**Results: effective hole mass and effective electron mass of crystals that contain oxygen**

For 7 crystals that contain oxygen, the effective hole mass and effective electron mass were computed with revPBE using FLEUR, and the results are collected in the following table. Prior to these calculations, the structures had been relaxed using PBE.

| crystal | hole mass (mₑ) | electron mass (mₑ) |
|---|---|---|
| AlBiO3 (R3c) | 2.004 | 0.42 |
| CaZnO2 (P-6m2) | 1.179 | 0.20 |
| Y2ZnO4 (R3m) | 2.598 | 0.40 |
| AlAuO2 (R-3m) | 0.458 | 0.52 |
| LuAl2BiO6 (R3) | 1.617 | 0.46 |
| Li8Te3O (Pm-3m) | 0.643 | 0.39 |
| TaNbAg2O6 (P4/m) | 0.829 | 0.42 |

Within this set, the effective hole mass cannot be inferred from the effective electron mass in any clear way. Of the crystals listed, AlAuO2 has the largest effective electron mass, 0.52 mₑ, and CaZnO2 has the smallest effective electron mass, 0.20 mₑ.